The table below lists the density and maximum zone-centre phonon frequency without LO shift of 11 crystals that contain boron, as calculated with PET-OMAD-S+D3(BJ) in UPET 0.3.1. The mean atomic mass is obtained from the formula, not from the computational results.

| crystal | structure | density (g/cm³) | mean atomic mass (u) | max. phonon at Γ, no LO shift (cm⁻¹) |
|---|---|---|---|---|
| ScB7N8 | Amm2 | 2.501 | 14.5 | 1557 |
| GaB4As2N3 | Cm | 3.954 | 30.5 | 1306 |
| AlGa2B3N6 | P-6 | 3.329 | 23.6 | 1358 |
| AlGa3B4Sb4N4 | P-6m2 | 5.332 | 51.4 | 935 |
| AlInBN3 | Cm | 5.437 | 32.4 | 938 |
| ScInBN3 | Cm | 5.290 | 35.4 | 914 |
| ScB5N6 | P-62m | 2.747 | 15.3 | 1585 |
| Sc2AlB3N6 | P-6 | 2.806 | 19.4 | 1332 |
| BaB6 | Pm-3m | 4.478 | 28.9 | 1116 |
| AlBPN | P-6m2 | 2.498 | 20.7 | 1009 |
| AlB5As6 | P-6m2 | 3.936 | 44.2 | 746 |

As a rule, those crystals whose mean atomic mass is higher have a maximum zone-centre phonon frequency without LO shift that is lower. Not every pair follows the trend. GaB4As2N3, whose mean atomic mass is higher than that of AlBPN (30.5 u versus 20.7 u), has a maximum zone-centre phonon frequency without LO shift of 1306 cm⁻¹, which is higher than the 1009 cm⁻¹ found for AlBPN. Of all the entries, ScB5N6 shows the highest maximum zone-centre phonon frequency without LO shift (1585 cm⁻¹) and AlB5As6 the lowest (746 cm⁻¹). Those 4 crystals in the table that contain scandium average 1347 cm⁻¹ in maximum zone-centre phonon frequency without LO shift, while the others average 1058 cm⁻¹.

Not every crystal considered here is necessarily one that can be made, because calculations of this kind do not show this, and some exist only on paper.